For 19 films with (11-20) faces, the surface energy and electron affinity were calculated with PBE using CP2K, and the values are given below.

```
crystal	crystal structure	film	surface energy (J/m²)	electron affinity (eV)
GaAlN2(11-20)	P3m1	4.8 Å	2.0	3.927
BaCd2TeC(11-20)	P3m1	8.8 Å	0.3	3.146
Ga2AsP(11-20)	R3m	6.0 Å	0.7	4.772
Al2GaAs2P(11-20)	P3m1	7.9 Å	0.7	4.012
SrCuP(11-20)	P6_3/mmc	8.3 Å	0.9	2.692
Ga5BiSb4(11-20)	R3m	4.4 Å	0.3	3.851
Al2GaSb3(11-20)	P3m1	6.6 Å	0.5	4.797
BaHfS3(11-20)	P3m1	6.7 Å	0.0	3.177
AlInP2(11-20)	R3m	4.0 Å	0.6	3.817
LuYSe2F2(11-20)	R-3m	8.1 Å	0.6	3.018
ScAlN2(11-20)	P3m1	6.7 Å	1.4	2.044
LaY4N5(11-20)	R-3m	3.5 Å	1.4	1.750
HfSiC2(11-20)	R3m	9.9 Å	1.5	2.807
Mg3SeO2(11-20)	P-3m1	5.0 Å	0.8	4.194
YCuO2(11-20)	R-3m	7.0 Å	0.9	1.957
Cd2TeSe(11-20)	P3m1	4.5 Å	0.2	3.479
AlGaO3(11-20)	R-3	7.4 Å	1.6	4.853
BaHgO2(11-20)	R-3m	6.3 Å	0.4	1.969
GaInSbAs(11-20)	R3m	6.5 Å	0.3	4.541
```

For AlGaO3(11-20) an electron affinity of 4.853 eV was obtained, the largest in the set, and for LaY4N5(11-20) one of 1.750 eV, the smallest. The values show no evident connection between the surface energy and the electron affinity. A mean electron affinity of 4.393 eV is found for the 7 crystals that contain gallium, compared with 2.837 eV for the rest.